### Crystals that contain tin: density of states near the Fermi level and Fermi velocity

The following table collects the calculated density of states near the Fermi level and Fermi velocity of 11 crystals that contain tin. The calculations were carried out in VASP at the LAK level. The geometries on which these values rest were obtained by relaxation with r2SCAN. Unlike the other columns, the mean atomic mass is obtained from the formula and not from calculation. Whether each of these crystals can be synthesized is not decided by such calculations, and some are known only as computed structures.

| crystal | DOS within 0.2 eV of the Fermi level (states/eV per atom) | mean atomic mass (u) | mean Fermi velocity (×10⁵ m/s) |
|---|---|---|---|
| Cu2AuSn (Heusler) | 0.2 | 110.69 | 12.136 |
| CuSn (NiAs type) | 0.3 | 91.13 | 11.836 |
| InCu2Sn (Cmmm) | 0.3 | 90.16 | 11.140 |
| CuPdSnBi (P3m1) | 0.4 | 124.41 | 9.953 |
| AuSn (P2_1/m) | 0.4 | 157.84 | 10.655 |
| NiCu2Sn (Heusler) | 0.4 | 76.12 | 7.971 |
| HfGeSnC (P3m1) | 0.4 | 95.46 | 3.575 |
| Ni2CuSn (F-43m) | 0.5 | 74.91 | 6.450 |
| NbGeSnC (P3m1) | 0.6 | 74.06 | 3.982 |
| ZrSiSnC (Pmm2) | 0.6 | 62.51 | 4.035 |
| Ni3Sn (Fm-3m) | 0.7 | 73.70 | 4.786 |

The density of states near the Fermi level and the Fermi velocity tend to move in opposite directions across the table. A counterexample is provided by Ni3Sn and HfGeSnC. The density of states near the Fermi level is 0.7 states/eV per atom for Ni3Sn and 0.4 states/eV per atom for HfGeSnC, so that of Ni3Sn is higher. The Fermi velocity is 4.786 ×10⁵ m/s for Ni3Sn and 3.575 ×10⁵ m/s for HfGeSnC, so that of Ni3Sn is higher.

The Fermi velocity ranges from 3.575 ×10⁵ m/s for HfGeSnC to 12.136 ×10⁵ m/s for Cu2AuSn. A mean Fermi velocity of 3.864 ×10⁵ m/s is found for the 3 crystals that contain carbon, and one of 9.366 ×10⁵ m/s for the rest.